Data set on crystals that contain iodine, with band gaps

HSE06 calculations in VASP gave the band gaps listed here for 13 crystals that contain iodine. Before these calculations, the structures had been relaxed with r2SCAN+D3(BJ). The mean atomic mass was not calculated but followed from the formula.

| crystal | mean atomic mass (u) | band gap (eV) |
|---|---|---|
| CuTe2I (P2_1/c) | 111 | 1.524 |
| GeI4 (P-43m) | 116 | 1.926 |
| SnI4 (P-43m) | 125 | 1.836 |
| MgI2 (CdI2 type) | 93 | 4.481 |
| CrI2 (P2_1) | 102 | 2.271 |
| BiI (rock salt) | 168 | 0.000 |
| BiI (CsCl type) | 168 | 0.000 |
| ZnI2 (P4_2/nmc) | 106 | 3.472 |
| SiI4 (P-43m) | 107 | 2.803 |
| CuI (wurtzite) | 95 | 2.737 |
| CuI (zinc blende) | 95 | 2.688 |
| BiI (P6_3/mmc) | 168 | 0.000 |
| CuI2 (P4_2/nmc) | 106 | 0.000 |

In most pairs of crystals, the one with the larger band gap had the lower mean atomic mass. Against this tendency, GeI4 had a larger band gap than CuI2 (1.926 eV and 0.000 eV) but a higher mean atomic mass (116 u and 106 u). The 3 crystals that contain bismuth had a mean band gap of 0.000 eV, the others one of 2.374 eV.